Films that contain magnesium: mean nearest-neighbour distance and surface energy

For 11 films that contain magnesium, the mean nearest-neighbour distance and surface energy below were calculated with PET-OMat-S in UPET.

```
crystal            crystal structure    film  mean nearest-neighbour distance (Å)  surface energy (J/m²)
LiMgSb(110)             half-Heusler  15.6 Å                                 2.73                  0.342
MgAl2(010)                      Cmmm  12.6 Å                                 2.89                  0.700
MgCu2O3(010)                    Pmmn  19.0 Å                                 1.95                  1.277
LiMgAs(110)             half-Heusler  11.0 Å                                 2.64                  0.646
CaMgSi2Ge2(11-20)                R3m   5.8 Å                                 2.57                  0.709
MgZnCd2Te4(010)                   Cm   9.2 Å                                 2.73                  0.214
MgZn2SeS2(100)                 I-4m2   4.0 Å                                 2.32                  0.326
Mg5In(10-10)                   P-62m   9.6 Å                                 3.09                  0.658
MgCo2(10-10)                P6_3/mmc  12.3 Å                                 2.48                  1.572
MgAu(110)                  CsCl type  18.4 Å                                 2.84                  0.803
MgTe(10-10)                NiAs type  14.7 Å                                 2.94                  0.386
```

There is no evident relation between surface energy and mean nearest-neighbour distance in these data. The highest surface energy belongs to MgCo2(10-10), the lowest to MgZnCd2Te4(010).